### Calculated band gap and effective electron mass for crystals that contain sulfur

Table of band gap and effective electron mass, calculated with PBE in VASP, covering 6 crystals that contain sulfur. All crystal structures had first been relaxed with PBEsol. The mean atomic mass is not a calculated result but follows from the formula. Bear in mind that some of these crystals exist only on paper. Calculations like these do not show whether they can be made.

| crystal | structure | band gap (eV) | mean atomic mass (u) | electron mass (mₑ) |
|---|---|---|---|---|
| Al2CS | P3m1 | 1.636 | 25 | 0.38 |
| Sr2MgB2S6 | C2/m | 1.593 | 38 | 0.81 |
| CdZnS2 | P3m1 | 1.471 | 60 | 0.15 |
| Zn2TeS | P-4m2 | 1.021 | 73 | 0.13 |
| HgPbSeS | P3m1 | 0.522 | 130 | 0.22 |
| GePbSeS | Pmn2_1 | 0.378 | 98 | 0.15 |

The largest band gap in the table is that of Al2CS (1.636 eV), the smallest that of GePbSeS (0.378 eV). Most crystals with a higher mean atomic mass have a smaller band gap, but the trend is not strict. Against the trend, HgPbSeS has a band gap of 0.522 eV, larger than the 0.378 eV of GePbSeS, even though its mean atomic mass of 130 u is higher than the 98 u of GePbSeS.